Films that contain oxygen: electron affinity, ionisation energy and minimum direct gap

For 15 films that contain oxygen, the electron affinity, ionisation energy and minimum direct gap were calculated with r2SCAN+rVV10, using VASP. The results are collected in the table that follows. Relaxation of the crystal structures preceded these calculations and was carried out with PBEsol.

\begin{tabular}{lrrrrr}
\hline
crystal & crystal structure & film & electron affinity (eV) & ionisation energy (eV) & minimum direct gap (eV) \\
\hline
V2SeO4(010) & – & 12 Å, Se at the surface & 5.47 & 6.41 & 1.2 \\
SiGeO4(010) & Cmmm & 9.2 Å & 5.32 & 7.89 & 2.6 \\
TiGe2O6(001) & C2 & 11.6 Å & 4.65 & 8.73 & 4.1 \\
LuNbO4(001) & P2/c & 10.4 Å & 3.82 & 7.59 & 3.8 \\
Li2SnO3(100) & Cmc2\_1 & 5.0 Å & 3.52 & 6.54 & 3.0 \\
ScPO4(110) & I4\_1/amd & 9.3 Å & 3.42 & 8.24 & 4.9 \\
HfSO(001) & P2\_13 & 11.3 Å & 2.82 & 5.29 & 2.5 \\
Na2LiN3O6(010) & Imm2 & 10.3 Å & 2.71 & 5.48 & 2.9 \\
Al2CO(11-20) & P-6m2 & 8.6 Å & 2.66 & 5.33 & 2.9 \\
ZrHfO4(010) & P2\_1/m & 7.1 Å & 2.11 & 6.11 & 4.1 \\
SrZrO3(001) & Pnma & 11.5 Å & 1.78 & 6.07 & 4.3 \\
LaTaO4(001) & P2\_1/c & 3.8 Å & 1.44 & 6.16 & 4.7 \\
BaLaYHfO6(001) & – & 9 Å, Y at the surface & 1.26 & 5.00 & 3.9 \\
NaLaO2(001) & I4\_1/amd & 14.2 Å & 0.91 & 3.35 & 2.4 \\
La2O3(10-11) & P-3m1 & 8.9 Å & 0.83 & 2.36 & 1.6 \\
\hline
\end{tabular}

The ionisation energy ranges from 2.36 eV for La2O3(10-11) to 8.73 eV for TiGe2O6(001). Read row by row, the table suggests that the ionisation energy mostly follows the electron affinity upward.

The trend fails for HfSO(001) against LaTaO4(001): HfSO(001) leads in electron affinity (2.82 eV against 1.44 eV), but its ionisation energy is lower (5.29 eV against 6.16 eV). Also at odds with the trend are V2SeO4(010) and ScPO4(110). The electron affinity of V2SeO4(010), 5.47 eV, is larger than that of ScPO4(110), 3.42 eV, whereas the ionisation energy of V2SeO4(010), 6.41 eV, is lower than the 8.24 eV found for ScPO4(110). Averaged over the 4 crystals that contain lanthanum, the ionisation energy is 4.22 eV. For the remainder, the average is 6.70 eV.